## Work function, density of states near the Fermi level and surface energy across films with (11-20) faces

The table lists work function, density of states near the Fermi level and surface energy for 7 films with (11-20) faces, calculated with PBEsol in VASP.

| crystal | crystal structure | film | work function (eV) | DOS within 0.2 eV of the Fermi level (states/eV per atom) | surface energy (J/m²) |
|---|---|---|---|---|---|
| Ag6Au(11-20) | R-3 | 7.6 Å | 4.236 | 0.3 | 1.2 |
| TiN(11-20) | WC type | 10.1 Å | 3.816 | 0.7 | 2.5 |
| Si3C(11-20) | R3m | 8.3 Å | 4.679 | 0.3 | 1.0 |
| Ag3Pd(11-20) | P-6m2 | 8.4 Å | 4.421 | 0.5 | 1.4 |
| CoCu(11-20) | WC type | 3.7 Å | 4.599 | 1.1 | 2.3 |
| Ni(11-20) | hcp | 7.3 Å | 4.586 | 1.7 | 2.6 |
| AlWN2(11-20) | P3m1 | 7.4 Å | 3.683 | 0.2 | 1.5 |

Ni(11-20) has the highest density of states near the Fermi level, 1.7 states/eV per atom. AlWN2(11-20) has the lowest, 0.2 states/eV per atom. Crystals with a higher surface energy mostly have a higher density of states near the Fermi level as well. Compare AlWN2(11-20) and Ag6Au(11-20): surface energy is 1.5 J/m² and 1.2 J/m², density of states near the Fermi level is 0.2 states/eV per atom and 0.3 states/eV per atom. So AlWN2(11-20) has the higher surface energy but the lower density of states near the Fermi level.